### Crystals of space group I-4m2 that contain phosphorus: calculated minimum direct gaps

The following values of minimum direct gaps for 9 crystals of space group I-4m2 that contain phosphorus are calculated, not measured. The calculations used HSE06 as implemented in VASP. The geometries come from an earlier relaxation with PBE. The mean atomic mass column is derived from the formula, not from the calculations.

```
crystal   mean atomic mass (u)  minimum direct gap (eV)
Al5As2P3                 37.77                     2.35
In5As4P                  90.48                     0.30
Al5As4P                  46.56                     2.31
Al4GaP5                  33.25                     2.43
Ga5As4P                  67.93                     1.27
In3AsP2                  80.22                     0.83
Al3Ga2P5                 37.53                     2.34
In5As2P3                 81.69                     0.74
AlIn2P3                  58.26                     1.97
```

As a rule, though not always, a larger minimum direct gap comes with a lower mean atomic mass. Compare Al5As2P3 and Al3Ga2P5: the minimum direct gap is larger for Al5As2P3 (2.35 eV as opposed to 2.34 eV), yet the mean atomic mass of Al5As2P3 is higher, at 37.77 u against 37.53 u. The 5 crystals that contain aluminium have a mean minimum direct gap of 2.28 eV. For the remainder the mean is 0.79 eV.